Calculated Poisson's ratio, elastic constant C11 and elastic constant C33 of crystals of space group P-3m1

Here we compare 12 crystals of space group P-3m1 in terms of their Poisson's ratio, elastic constant C11 and elastic constant C33. The values were computed with PET-MAD-S 1.6, using UPET.

```
crystal,Poisson's ratio,C11 (GPa),C33 (GPa)
CsTlBr2,0.3367,18,25.9
Cd6Te5Se,0.2865,84,83.3
Ge3TeS2,0.2326,109,86.2
Cd2PbSe3,0.3037,92,91.5
BaCd2P2,0.2557,102,95.5
SiGe5,0.2526,126,132.1
Lu2ScGa9,0.2080,144,142.6
NbMo2,0.3002,260,246.5
Y2AlN3,0.2896,298,365.4
HfRu2N3,0.2987,509,454.0
WMo3N4,0.2618,460,572.9
WMo2N3,0.2595,475,580.4
```

In this table, the elastic constant C11 and the Poisson's ratio show no clear relation to each other.